# Mean nearest-neighbour distance and surface energy in films that contain nickel

This table covers 8 films that contain nickel. Its columns hold the mean nearest-neighbour distance and surface energy, which we obtain from PET-OMat-S calculations in UPET.

| crystal | crystal structure | film | mean nearest-neighbour distance (Å) | surface energy (J/m²) |
|---|---|---|---|---|
| InNi(10-10) | P6/mmm | 7.5 Å | 2.596 | 1.04 |
| Ni3Sb(100) | Pmmn | 8.4 Å | 2.559 | 1.18 |
| LaNiSi2(001) | Cmcm | 8.2 Å | 2.524 | 1.26 |
| Al2Ni(100) | C2/m | 6.3 Å | 2.512 | 1.39 |
| FeNi3(100) | I4/mmm | 5.3 Å | 2.466 | 2.47 |
| Fe3Ni(110) | Fm-3m | 6.0 Å | 2.436 | 2.17 |
| FeNi(11-20) | WC type | 7.4 Å | 2.434 | 2.42 |
| CoNiSi(100) | Pmn2_1 | 7.4 Å | 2.294 | 2.24 |

We find the largest mean nearest-neighbour distance for InNi(10-10), at 2.596 Å, and the smallest mean nearest-neighbour distance for CoNiSi(100), at 2.294 Å. The surface energy and the mean nearest-neighbour distance mostly move in opposite directions in this table. The tendency fails for FeNi3(100) against CoNiSi(100): the surface energy of FeNi3(100) is higher (2.47 J/m² versus 2.24 J/m²), and still its mean nearest-neighbour distance is larger (2.466 Å versus 2.294 Å).